**The density, lattice parameter a and lattice parameter b of crystals of space group Pmmm that contain selenium as calculated**

Here we gather the calculated density, lattice parameter a and lattice parameter b of 15 crystals of space group Pmmm that contain selenium. Every value was obtained with PET-OMat-S using UPET.

| crystal | density (g/cm³) | a (Å) | b (Å) |
|---|---|---|---|
| Ge4TeSe2S | 5.444 | 4.02 | 5.7251 |
| Mg3CdTe2Se2 | 5.054 | 4.12 | 5.7826 |
| Mg3HgTe2Se2 | 5.708 | 4.16 | 5.7441 |
| Cd2Ge2Te3Se | 6.409 | 4.22 | 6.0316 |
| Pb4SeS3 | 7.487 | 4.28 | 6.0649 |
| Hg2Sn2TeSe3 | 7.586 | 4.28 | 5.9118 |
| Cd2Hg2Te3Se | 8.130 | 4.28 | 6.0325 |
| Sn4TeSe2S | 5.812 | 4.30 | 6.1193 |
| Pb2SeS | 7.636 | 4.32 | 8.6534 |
| Sn3PbTeSe2S | 6.343 | 4.33 | 6.1473 |
| SnPb3TeSe2S | 7.312 | 4.38 | 6.2261 |
| Pb4TeSe2S | 7.771 | 4.40 | 6.2837 |
| Pb6Te3SeS2 | 7.696 | 4.45 | 6.3684 |
| CdPb3Te3Se | 7.662 | 4.50 | 6.4145 |
| Sc2ZrAs2Se2 | 5.081 | 5.41 | 5.4435 |

Of all the crystals in the table, Pb2SeS has the largest lattice parameter b, at 8.6534 Å, whereas Sc2ZrAs2Se2 has the smallest lattice parameter b, at 5.4435 Å. On the whole, the lattice parameter b and the density rise together: where the lattice parameter b is larger, the density is mostly higher too, with some exceptions. A counterexample is provided by Sn4TeSe2S, whose lattice parameter b of 6.1193 Å is larger than the 5.9118 Å of Hg2Sn2TeSe3, while its density (5.812 g/cm³) is nevertheless lower than the 7.586 g/cm³ of Hg2Sn2TeSe3. A clear group trend appears in Ge4TeSe2S 5.7251 Å, Sn4TeSe2S 6.1193 Å, Pb4TeSe2S 6.2837 Å: as one element is exchanged for its heavier neighbour in the same group, the lattice parameter b grows at every step.